The longitudinal speed of sound, shear modulus and formation energy of crystals of space group P-1

Calculations with MACE-MPA-0 in MACE gave the longitudinal speed of sound, shear modulus and formation energy of 16 crystals of space group P-1, which are collected in the table below. No calculation was needed for the mean atomic mass, which was derived from the formula of each crystal.

| crystal | longitudinal speed of sound (km/s) | shear modulus (GPa) | formation energy (eV/atom) | mean atomic mass (u) |
|---|---|---|---|---|
| NaLiAg8Cl10 | 3.0 | 5.93 | −0.799 | 62.37 |
| LaB2BrO4 | 5.0 | 33.38 | −2.826 | 38.05 |
| BaSrCu2O4 | 5.0 | 37.95 | −1.800 | 52.00 |
| Sr5Sb3O12 | 5.7 | 57.08 | −2.395 | 49.77 |
| MgGe2O5 | 7.0 | 78.90 | −2.080 | 31.20 |
| Hf2TiNbO8 | 6.6 | 83.94 | −3.289 | 52.15 |
| Fe2SbAsS2 | 6.1 | 88.80 | −0.383 | 62.08 |
| HfTiSn2O8 | 6.8 | 91.29 | −2.596 | 49.31 |
| Ti2GeSnO8 | 7.9 | 103.21 | −2.451 | 34.59 |
| HfSiSn2O8 | 7.1 | 110.14 | −2.361 | 47.67 |
| ZrGe2SnO8 | 7.5 | 112.77 | −2.096 | 40.27 |
| HfSiGeSnO8 | 7.3 | 115.44 | −2.422 | 43.83 |
| ZrSi2GeO8 | 9.0 | 134.34 | −2.606 | 29.00 |
| HfSi2GeO8 | 8.2 | 143.99 | −2.679 | 36.27 |
| TiSi2GeO8 | 9.8 | 157.19 | −2.597 | 25.39 |
| Cr2WMoSi8 | 8.3 | 164.35 | −0.348 | 50.71 |

On the whole, where the longitudinal speed of sound was higher, the shear modulus was higher too. Compared with Fe2SbAsS2, MgGe2O5 had a higher longitudinal speed of sound, 7.0 km/s against 6.1 km/s, and yet a lower shear modulus, 78.90 GPa against 88.80 GPa, contrary to the tendency. Along the series TiSi2GeO8 9.8 km/s, ZrSi2GeO8 9.0 km/s, HfSi2GeO8 8.2 km/s, where one element was exchanged for its heavier neighbour in the group, the longitudinal speed of sound fell throughout.